### Densities of states near the Fermi level in crystals that contain tantalum

Here we compare densities of states near the Fermi level for 19 crystals that contain tantalum. The values come from calculations with LDA, run in SIESTA. The structures were relaxed beforehand with r2SCAN+D3(BJ), a different method. The formula fixes the mean atomic mass. It is not an output of the calculations.

| crystal | DOS within 0.2 eV of the Fermi level (states/eV per atom) | mean atomic mass (u) |
|---|---|---|
| TaPt2Se4S2 (P3m1) | 0.28 | 106 |
| ZrHfTaS6 (Cm) | 0.33 | 71 |
| HfTaSe2S2 (P2/m) | 0.36 | 97 |
| TaSnSe4 (P-3m1) | 0.38 | 103 |
| TaPtSe4 (P-3m1) | 0.39 | 115 |
| HfTaSe4 (P-3m1) | 0.42 | 113 |
| ZrTaSe4 (P-3m1) | 0.45 | 98 |
| TaPt2Te3Se3 (P3m1) | 0.46 | 132 |
| HfTaTe2S2 (P2/m) | 0.47 | 113 |
| TiTaSe4 (P-3m1) | 0.48 | 91 |
| Ta2WSe4S2 (P3m1) | 0.55 | 103 |
| Ta2MoSe4S2 (P3m1) | 0.55 | 93 |
| TaSe2 (R-3m) | 0.57 | 113 |
| Ta2SnSe4S2 (P3m1) | 0.58 | 96 |
| Ta2ReSe4S2 (P3m1) | 0.70 | 103 |
| TaS2 (P6_3/mmc) | 0.80 | 82 |
| TaSe2 (R3m) | 0.81 | 113 |
| TaSe2 (P6_3/mmc) | 0.83 | 113 |
| TaTeS (R3m) | 0.90 | 114 |

No clear link between mean atomic mass and density of states near the Fermi level appears here. Replace one element by the next one down its group: TiTaSe4 0.48 states/eV per atom, ZrTaSe4 0.45 states/eV per atom, HfTaSe4 0.42 states/eV per atom. Each step lowers the density of states near the Fermi level. Calculations of this kind do not show whether all of these crystals can be made. Some exist only on paper.